The following table gives the elastic constant C44 and longitudinal speed of sound of 9 crystals that contain silicon. Every value in it was calculated with SevenNet-l3i5 in SevenNet.

| crystal | structure | C44 (GPa) | longitudinal speed of sound (km/s) |
|---|---|---|---|
| VGaSi2O8 | I-4m2 | 52.0 | 8.6 |
| PtSi5SnC5 | P3m1 | 51.8 | 7.0 |
| FeCo6RuSi8 | R3 | 67.0 | 6.6 |
| Ti3Co3SiGe2 | P-6 | 73.8 | 5.9 |
| Co2NiIrSi8 | R3m | 27.5 | 5.7 |
| Ru2SiGe | Heusler | 21.9 | 5.5 |
| HfRuSi | half-Heusler | 12.2 | 3.9 |
| SiSn | NiAs type | 30.1 | 3.6 |
| Si3Pb4C | P3m1 | 7.5 | 3.1 |

Where the longitudinal speed of sound is higher, the elastic constant C44 is mostly higher as well. Not every pair fits. For VGaSi2O8 and Ti3Co3SiGe2 the longitudinal speed of sound is 8.6 km/s and 5.9 km/s, the elastic constant C44 52.0 GPa and 73.8 GPa, so VGaSi2O8 has the lower elastic constant C44 in spite of its higher longitudinal speed of sound. Ru2SiGe and SiSn break the tendency too. I get a higher longitudinal speed of sound for Ru2SiGe (5.5 km/s, compared with 3.6 km/s for SiSn), but the elastic constant C44 of Ru2SiGe is lower, at 21.9 GPa compared with 30.1 GPa. Of the crystals in the table, VGaSi2O8 has the highest longitudinal speed of sound (8.6 km/s) and Si3Pb4C the lowest (3.1 km/s).